Volume per atom and density, calculated with MACE-MPA-0 in MACE, for 10 crystals of three elements. Values are below. Mean atomic mass is not a calculated result. It follows from the formula.

```
crystal,volume per atom (Å³),mean atomic mass (u),density (g/cm³)
ZrWS2 (Pmm2),15.941,85,8.8
Co3NiRu4 (P4/mmm),12.547,80,10.6
FeMoB8 (C2/m),7.925,24,5.0
Cu2AuSb (F-43m),17.140,111,10.8
TiNbO4 (Pmn2_1),11.504,34,4.9
HgPbSe2 (P-4m2),36.050,141,6.5
MgCd3O4 (P-43m),15.655,53,5.6
LiAlAg2 (Heusler),15.898,62,6.5
Hf2Ti3N5 (R-3m),10.470,57,9.0
Hf2TaN (Cmmm),16.205,138,14.1
```

For volume per atom, HgPbSe2 is at the top with 36.050 Å³ and FeMoB8 at the bottom with 7.925 Å³. Where the volume per atom is larger, the mean atomic mass is mostly higher as well. Not all pairs follow. For Cu2AuSb, volume per atom is 17.140 Å³ and mean atomic mass is 111 u. For Hf2TaN, volume per atom is 16.205 Å³ and mean atomic mass is 138 u. So the larger volume per atom comes with the lower mean atomic mass here. ZrWS2 and Hf2TaN have nearly the same volume per atom (15.941 Å³ and 16.205 Å³). Their mean atomic masses differ clearly: 85 u and 138 u.